The numbers in this table are calculated, not measured: volume per atom, lattice parameter c and minimum optical phonon frequency for 7 crystals of space group Pnnm, from PBE runs in VASP.

| crystal | volume per atom (Å³) | c (Å) | min. optical phonon at Γ (cm⁻¹) |
|---|---|---|---|
| FeTe2 | 21.32 | 3.8912 | 110.85 |
| FeSe2 | 16.66 | 3.6004 | 144.88 |
| NiPb2 | 24.40 | 3.6395 | 30.63 |
| FeS2 | 13.56 | 3.3902 | 201.38 |
| OsSb2 | 22.03 | 3.2527 | 91.62 |
| InS | 26.11 | 3.9993 | 38.38 |
| Al2O3 | 13.83 | 3.0240 | 56.55 |

Roughly speaking, minimum optical phonon frequency runs against volume per atom: a larger volume per atom mostly goes with a lower minimum optical phonon frequency. Compare FeTe2 with Al2O3: volume per atom is 21.32 Å³ and 13.83 Å³, minimum optical phonon frequency is 110.85 cm⁻¹ and 56.55 cm⁻¹. So FeTe2 has the larger volume per atom but the higher minimum optical phonon frequency. The minimum optical phonon frequency of FeS2 is highest in the table at 201.38 cm⁻¹, while that of NiPb2 is lowest at 30.63 cm⁻¹.